For 10 oxygen vacancies, the gap between filled and empty levels and defect formation energy listed here were calculated with r2SCAN, using VASP.

| crystal | crystal structure | defect | gap between filled and empty levels (eV) | defect formation energy (eV) |
|---|---|---|---|---|
| SiGeO4 | C2 | O vacancy (site 3 of 5), cell of 35 atoms | 4.68 | 4.1 |
| Sr2GaSbO6 | I4/m | O vacancy (4-fold site), cell of 39 atoms | 1.88 | 4.0 |
| SnO2 | Pbcn | O vacancy, cell of 47 atoms | 1.61 | 4.4 |
| Ta2O5 | C2/c | O vacancy (site 1 of 3), cell of 27 atoms | 1.42 | 2.4 |
| MgCo2O4 | spinel | O vacancy, cell of 27 atoms | 1.42 | 4.5 |
| Mg2Zn5O7 | R3m | O vacancy (site 1 of 7), cell of 41 atoms | 1.09 | 5.9 |
| MnHO2 | P2_1/c | O vacancy (4-fold site), cell of 31 atoms | 0.82 | 3.8 |
| SrSc2O4 | Cmcm | O vacancy (next to 4 Sc), cell of 41 atoms | 0.62 | 7.1 |
| Mn2O3 | Ia-3 | O vacancy, cell of 39 atoms | 0.02 | 3.7 |
| In2O3 | R3m | O vacancy (site 3 of 3), cell of 34 atoms | 0.00 | 4.0 |

The gap between filled and empty levels ranges from 0.00 eV for the O vacancy in In2O3 to 4.68 eV for the O vacancy in SiGeO4. No clear connection between the defect formation energy and the gap between filled and empty levels appears in these data. Defect energies refer to neutral defects, with atoms exchanged with the pure elements.